## Computed mean nearest-neighbour distance and surface energy for films with (10-10) faces that contain selenium

This table gives calculated mean nearest-neighbour distance and surface energy for 12 films with (10-10) faces that contain selenium. The calculations used PET-MAD-S 1.6 and were run in UPET 0.3.1.

```
crystal               crystal structure    film  mean nearest-neighbour distance (Å)  surface energy (J/m²)
Cd3TeSe2(10-10)                  P6_3mc   7.6 Å                                2.633                   0.27
ZnSe(10-10)                    wurtzite  10.3 Å                                2.398                   0.39
CdSe(10-10)                    wurtzite  15.2 Å                                2.613                   0.32
Pb4SeS3(10-10)                     R-3m   6.2 Å                                2.718                   0.42
MgZnSe2(10-10)                   P6_3mc   3.6 Å                                2.396                   0.36
GaSe(10-10)                   NiAs type   6.5 Å                                2.645                   0.25
ZnPbSeS(10-10)                   P6_3mc  10.2 Å                                2.495                   0.21
ZnHgSe2(10-10)                   P6_3mc  10.8 Å                                2.475                   0.28
Cd3Hg3TeSe2S3(10-10)               P31m  12.8 Å                                2.556                   0.24
Hg2SeS(10-10)                    P6_3mc   7.5 Å                                2.517                   0.23
Bi2Se(10-10)                      P-3m1  10.8 Å                                2.899                   0.44
MgSe(10-10)                    wurtzite   7.3 Å                                2.497                   0.48
```

The mean nearest-neighbour distance and the surface energy of these crystals show no evident connection. Among these crystals, MgSe(10-10) shows the highest surface energy (0.48 J/m²), while ZnPbSeS(10-10) shows the lowest (0.21 J/m²).